The table holds the maximum atomic spin moment and distance to the site's neighbours of 14 point defects in crystals that contain oxygen. All values are my own calculations with PBEsol, run in VASP 6.6.1.

| crystal | crystal structure | defect | max. spin moment of an atom (μB) | mean distance to neighbours (Å) |
|---|---|---|---|---|
| BaSrTi2O6 | P4mm | Fe-doped, cell of 40 atoms | 1.6 | 1.916 |
| MoPO5 | P4/n | 5% N | 0.8 | 1.671 |
| ZnCdO2 | Cm | 12.5% Cu | 0.6 | 1.980 |
| Sr2RuSnO6 | I4/m | 16.7% N | 0.6 | 1.973 |
| Si3GeO8 | C2/m | 12.5% N | 0.6 | 1.838 |
| MgZn2O3 | Cmc2_1 | 16.7% N | 0.4 | 1.995 |
| MgZnO2 | C2/m | Ag-doped, cell of 36 atoms | 0.4 | 2.258 |
| Sc2BiClO4 | P4/mmm | 6.25% P | 0.3 | 2.418 |
| ZnO | wurtzite | Ag-doped, cell of 36 atoms | 0.3 | 2.204 |
| SiO2 | P2_1 | Sb-doped, cell of 36 atoms | 0.2 | 1.976 |
| LuAgO2 | R-3m | Pb-doped, cell of 28 atoms | 0.2 | 2.349 |
| GaInO3 | R3c | 25% Cd | 0.1 | 2.259 |
| Mg2GeSnO6 | R3 | Ga-doped, cell of 40 atoms | 0.1 | 2.017 |
| MgSnO3 | R-3 | Na-doped, cell of 40 atoms | 0.1 | 2.288 |

The distance to the site's neighbours ranges from 1.671 Å for MoPO5 with 5% N to 2.418 Å for Sc2BiClO4 with 6.25% P. Crystals with a larger maximum atomic spin moment mostly have a smaller distance to the site's neighbours, though not without exceptions. Sc2BiClO4 with 6.25% P does not fit this: its maximum atomic spin moment is larger than that of Ga-doped Mg2GeSnO6 (0.3 μB against 0.1 μB), yet its distance to the site's neighbours is larger (2.418 Å against 2.017 Å).